Table of formation energy and minimum direct gap for crystals of three elements

Here are 9 crystals of three elements with their formation energy and minimum direct gap. The values come from PBE calculations run in CP2K 2026.2. Mean atomic mass is listed for reference. It follows from the formula.

\begin{tabular}{lrrr}
\hline
crystal & formation energy (eV/atom) & minimum direct gap (eV) & mean atomic mass (u) \\
\hline
HfSi2O6 (C2/c) & -3.014 & 5.53 & 37 \\
ScTaO4 (I4\_1md) & -3.225 & 3.37 & 48 \\
YTaO4 (P2\_1/c) & -3.275 & 2.81 & 56 \\
BiAsO4 (I4\_1/a) & -1.153 & 2.69 & 58 \\
Mg2ZnO3 (P-3m1) & -2.161 & 2.68 & 27 \\
Y6MoO12 (R-3) & -3.301 & 2.36 & 43 \\
LiScTe2 (R3m) & -0.956 & 1.77 & 77 \\
RbAu3S2 (C2/m) & -0.324 & 1.41 & 123 \\
GeSn5O6 (Cm) & -1.155 & 1.27 & 64 \\
\hline
\end{tabular}

The highest formation energy belongs to RbAu3S2 (-0.324 eV/atom), the lowest to Y6MoO12 (-3.301 eV/atom). As a rule, though with exceptions, the mean atomic mass is higher where the formation energy is higher. Mg2ZnO3 and YTaO4 go against this. Mg2ZnO3 has the higher formation energy of the two (-2.161 eV/atom against -3.275 eV/atom), yet its mean atomic mass is lower: 27 u against 56 u.